Here are 8 films with (100) faces that contain antimony. We calculated their mean nearest-neighbour distance and surface energy with PBEsol, using the unnamed code.

```
crystal           crystal structure    film  mean nearest-neighbour distance (Å)  surface energy (J/m²)
Mg2SbN3(100)                 Cmc2_1  15.4 Å                                 2.00                  1.326
Ga3Sb2N(100)                  I-4m2   3.9 Å                                 2.25                  0.323
AlIn2SbP2(100)                 Imm2   6.3 Å                                 2.51                  0.660
SrCu2Sb2(100)                P4/nmm  11.3 Å                                 2.71                  0.688
Sr2Ca2BiSbO(100)               I4mm  11.9 Å                                 2.72                  0.945
AuSn2Sb2(100)                  Aea2   6.6 Å                                 2.74                  0.385
Al3Ga2Sb5(100)                   C2   4.9 Å                                 2.77                  0.867
SrCaSb(100)                  I4/mmm   7.2 Å                                 3.24                  0.715
```

For the surface energy, the two ends are Mg2SbN3(100) at 1.326 J/m² and Ga3Sb2N(100) at 0.323 J/m². Compare the surface energy with the mean nearest-neighbour distance. There's no clear pattern in this table.